**Calculated net spin moments per atom for crystals of four elements**

Below you will find 12 crystals of four elements. Their net spin moments per atom were calculated with LDA, and FLEUR was the program used. The structures used here were relaxed beforehand with a different method, PBEsol. Unlike the other columns, the mean atomic mass comes from the formula alone, not from the calculations.

| crystal | net moment per atom (μB) | mean atomic mass (u) |
|---|---|---|
| Ti4NbCrN6 (P-3m1) | 0.16 | 35 |
| HfTiNb2O8 (Cmm2) | 0.00 | 45 |
| Sr2ZrRuO6 (I4/m) | 0.19 | 46 |
| Mn2CoNiSi2 (P-6m2) | 0.67 | 47 |
| HfTi2TaO8 (Cmmm) | 0.00 | 49 |
| Fe2SnPbO6 (Fm-3m) | 0.60 | 53 |
| Mn3Ga2Co6Si (P-3m1) | 1.09 | 57 |
| MnCrCoRh (P4/nmm) | 1.68 | 67 |
| LaCeCo2Si2 (P4mm) | 0.00 | 76 |
| Hf4NbCrN6 (P-3m1) | 0.15 | 79 |
| CoCuAgRh (P1) | 0.56 | 83 |
| FeCoNiW (Cmme) | 0.41 | 89 |

Here is another way to group the data. Taking only the 3 crystals that contain manganese, the mean net spin moment per atom is 1.15 μB. All the others give 0.23 μB. In this set of crystals, the mean atomic mass does not tell us much about the net spin moment per atom. The two show no clear connection.